Here you will find 15 films with (10-10) faces with their work function and mean nearest-neighbour distance, each value calculated using PBEsol as implemented in GPAW 26.7.0.

| crystal | crystal structure | film | work function (eV) | mean nearest-neighbour distance (Å) |
|---|---|---|---|---|
| CuPt(10-10) | R-3m | 4.7 Å | 5.35 | 2.52 |
| WN(10-10) | wurtzite | 7.5 Å | 4.42 | 1.97 |
| NiBi(10-10) | NiAs type | 10.7 Å | 4.20 | 2.60 |
| Ti3Al(10-10) | – | 10 Å, Al at the surface | 4.65 | 2.79 |
| RhB(10-10) | NiAs type | 5.8 Å | 4.49 | 2.05 |
| V2C(10-10) | – | 10 Å, V at the surface | 3.30 | 1.99 |
| HfGaCo(10-10) | P-62m | 17.9 Å | 4.18 | 2.51 |
| CrPtTe4(10-10) | P-3m1 | 10.3 Å | 4.94 | 2.62 |
| CuAuSn2(10-10) | – | 7 Å, Sn at the surface | 4.27 | 2.64 |
| Ti(10-10) | – | 10 Å, Ti at the surface | 3.93 | 2.81 |
| CuAu2Sn(10-10) | – | 8 Å, Cu at the surface | 4.96 | 2.60 |
| NbW2(10-10) | CdI2 type | 3.9 Å | 4.45 | 2.48 |
| LiTiS2(10-10) | P-3m1 | 11.7 Å | 4.60 | 2.40 |
| ZnCu(10-10) | R-3m | 6.0 Å | 4.52 | 2.49 |
| Zr4AsN3(10-10) | – | 11 Å, As at the surface | 4.91 | 2.34 |

Knowing the mean nearest-neighbour distance of a crystal here tells you little about its work function, because the two do not track each other in any clear way. Of all entries, CuPt(10-10) has the largest work function (5.35 eV) and V2C(10-10) has the smallest work function (3.30 eV). Although the mean nearest-neighbour distance of CuPt(10-10) (2.52 Å) nearly matches that of HfGaCo(10-10) (2.51 Å), the work function of CuPt(10-10) is 5.35 eV, well away from the 4.18 eV of HfGaCo(10-10).